The table below lists density, elastic constant C12, mean nearest-neighbour distance and elastic constant C11 for 11 crystals that contain bismuth. All values were calculated with SevenNet-l3i5 in SevenNet.

| crystal | density (g/cm³) | C12 (GPa) | mean nearest-neighbour distance (Å) | C11 (GPa) |
|---|---|---|---|---|
| Li5Bi (R32) | 3.317 | 20.95 | 3.04 | 35.53 |
| GaInBi2 (P4_2/nmc) | 8.280 | 24.03 | 3.07 | 34.64 |
| AlInBiP (P3m1) | 5.255 | 27.59 | 2.54 | 60.65 |
| Zn3Bi2 (Pn-3m) | 7.059 | 35.18 | 2.86 | 33.19 |
| K2NbBiO6 (Fm-3m) | 5.544 | 47.00 | 2.21 | 283.43 |
| Ba6Na2BiSbO12 (R-3) | 5.957 | 62.61 | 2.30 | 135.58 |
| Na2Ca6BiSbO12 (R-3) | 4.382 | 62.88 | 2.18 | 120.65 |
| NaHf2BiO6 (Fm-3m) | 8.192 | 85.83 | 2.23 | 335.57 |
| DyBi2O4F (P4/mmm) | 8.597 | 86.85 | 2.38 | 174.06 |
| GaBiO3 (P6_3/mmc) | 7.825 | 122.08 | 2.04 | 183.85 |
| LaAl2BiO6 (Fm-3m) | 7.516 | 140.47 | 2.06 | 293.23 |

The elastic constant C11 ranges from 33.19 GPa for Zn3Bi2 to 335.57 GPa for NaHf2BiO6. Elastic constant C11 and mean nearest-neighbour distance mostly move in opposite directions. Where the elastic constant C11 is higher, the mean nearest-neighbour distance is usually smaller. Against this, NaHf2BiO6 has a higher elastic constant C11 than GaBiO3 (335.57 GPa against 183.85 GPa). Its mean nearest-neighbour distance, 2.23 Å, is larger than that of GaBiO3, 2.04 Å. The mean elastic constant C11 is 218.05 GPa for the 7 crystals that contain oxygen. It is 41.00 GPa for all others.